Here we collect 16 titanium-doped crystals. For each one the table gives the distance to the site's neighbours, maximum gap near the Fermi level and substitution energy, calculated with r2SCAN using VASP.

| crystal | crystal structure | defect | mean distance to neighbours (Å) | max. gap near the Fermi level (eV) | substitution energy (eV) |
|---|---|---|---|---|---|
| Cs2ZrI6 | Fm-3m | Ti-doped, cell of 36 atoms | 2.77 | 1.3 | 1.337 |
| GaAgTe2 | I-42d | Ti-doped, cell of 32 atoms | 2.69 | 0.4 | -0.304 |
| BiSb3Se6 | – | Ti-doped, sheet, cell of 20 atoms | 2.69 | 0.5 | -2.390 |
| MgSc2S4 | spinel | Ti-doped, cell of 28 atoms | 2.52 | 1.2 | 1.762 |
| AlGa4InP6 | P3m1 | Ti-doped, cell of 36 atoms | 2.42 | 0.5 | 0.269 |
| AgGaS2 | I-42d | Ti-doped, cell of 32 atoms | 2.35 | 1.0 | -1.098 |
| YSc4InN6 | Cm | Ti-doped, cell of 24 atoms | 2.20 | 0.9 | 0.983 |
| YScAlN3 | Cm | Ti-doped, cell of 24 atoms | 2.19 | 0.7 | 0.806 |
| YScAl2N4 | P2/m | Ti-doped, cell of 32 atoms | 2.18 | 0.8 | 1.040 |
| Sc5AlN6 | C2/m | Ti-doped, cell of 24 atoms | 2.15 | 0.4 | 0.332 |
| ZrHfO4 | Pc | Ti-doped, cell of 24 atoms | 2.09 | 3.4 | 1.662 |
| Al2GaInN4 | P-42m | Ti-doped, cell of 32 atoms | 2.03 | 2.5 | -0.911 |
| ScAlN2 | Cm | Ti-doped, cell of 24 atoms | 2.02 | 2.8 | 1.221 |
| Li2TaSbO6 | R3 | Ti-doped, cell of 40 atoms | 1.98 | 3.5 | 2.637 |
| InN | wurtzite | Ti-doped, cell of 36 atoms | 1.96 | 0.4 | -3.098 |
| Sr3V2O8 | R-3m | Ti-doped, cell of 26 atoms | 1.80 | 3.6 | 1.805 |

The substitution energy ranges from -3.098 eV for Ti-doped InN up to 2.637 eV for Ti-doped Li2TaSbO6. If you compare pairs of crystals, the one with the higher substitution energy mostly also has the larger maximum gap near the Fermi level. Not every pair follows this. For Ti-doped YScAl2N4 the substitution energy is 1.040 eV and the maximum gap near the Fermi level is 0.8 eV. For Ti-doped Al2GaInN4 they are -0.911 eV and 2.5 eV. So the higher substitution energy here comes with the smaller maximum gap near the Fermi level. Crystals that contain oxygen (3 of them) have a mean substitution energy of 2.035 eV, whereas the other crystals average -0.004 eV.

All defects here are neutral. Their energies refer to atoms exchanged with the pure elements.